# Density and volume per atom of crystals that contain germanium from calculation

We calculated the density and volume per atom of 8 crystals that contain germanium with PBE in CP2K, and the table collects the results.

| crystal | density (g/cm³) | volume per atom (Å³) |
|---|---|---|
| Ta2GeC (P3m1) | 10.80 | 17.2 |
| HfSi4Ge2C3 (I-4m2) | 5.11 | 15.3 |
| NiRuSiGe (P2_1) | 8.23 | 13.1 |
| TiPt3Si3Ge (Pm) | 10.27 | 16.0 |
| LaSiGe (P2/c) | 5.66 | 23.4 |
| Pt4SiGe (C2/m) | 14.79 | 16.5 |
| Ge2Se3S (C2) | 4.03 | 28.5 |
| Pt2Ge (I4/mmm) | 14.90 | 17.2 |

The volume per atom ranges from 13.1 Å³ for NiRuSiGe to 28.5 Å³ for Ge2Se3S. In this table, the density and the volume per atom show no clear relation. Density is the mean atomic mass divided by the volume per atom. With mass in u and volume in Å³, multiplying by 1.6605 gives g/cm³.